The table holds 14 crystals of space group C2. It lists their Young's modulus, bulk modulus and Poisson's ratio. MACE was used to compute these with MACE-MPA-0. The mean atomic mass is not a calculated result. It follows from the formula.

| crystal | Young's modulus (GPa) | mean atomic mass (u) | bulk modulus (GPa) | Poisson's ratio |
|---|---|---|---|---|
| Al3AsP2O12 | 63.2 | 22.8 | 24.2 | 0.0650 |
| FeCuP2O7 | 80.6 | 26.7 | 89.3 | 0.3495 |
| Sc2B2S5O | 73.1 | 28.8 | 68.3 | 0.3216 |
| Na3Al2AgB2S8 | 54.8 | 31.8 | 51.9 | 0.3241 |
| Si2TeO3 | 62.3 | 38.6 | 33.5 | 0.1897 |
| Hf2NbAl3C6 | 258.5 | 50.2 | 193.4 | 0.2772 |
| Al2Ag2SeS3 | 46.3 | 55.6 | 55.9 | 0.3620 |
| Lu3Y3Ta2O14 | 206.7 | 62.6 | 141.0 | 0.2556 |
| HfWO5 | 165.2 | 63.2 | 121.0 | 0.2724 |
| Al2Ag2Se3S | 44.6 | 67.3 | 51.8 | 0.3565 |
| BaZn3Pb2O6 | 62.3 | 70.3 | 79.0 | 0.3686 |
| Al2GaIn3Sb4As2 | 42.8 | 92.1 | 50.2 | 0.3579 |
| Ta3NbP4 | 317.2 | 95.0 | 211.9 | 0.2505 |
| CuAuSn6Bi2 | 21.7 | 139.1 | 46.4 | 0.4220 |

The Poisson's ratio mostly falls as the Young's modulus grows. A few crystals may break this pattern. Compare Hf2NbAl3C6 with Al3AsP2O12. The Young's modulus is higher for Hf2NbAl3C6, at 258.5 GPa against 63.2 GPa. The Poisson's ratio of Hf2NbAl3C6, 0.2772, is nevertheless higher than that of Al3AsP2O12, 0.0650. Al3AsP2O12 and BaZn3Pb2O6 have nearly the same Young's modulus, 63.2 GPa and 62.3 GPa. Their Poisson's ratio differs clearly, 0.0650 against 0.3686.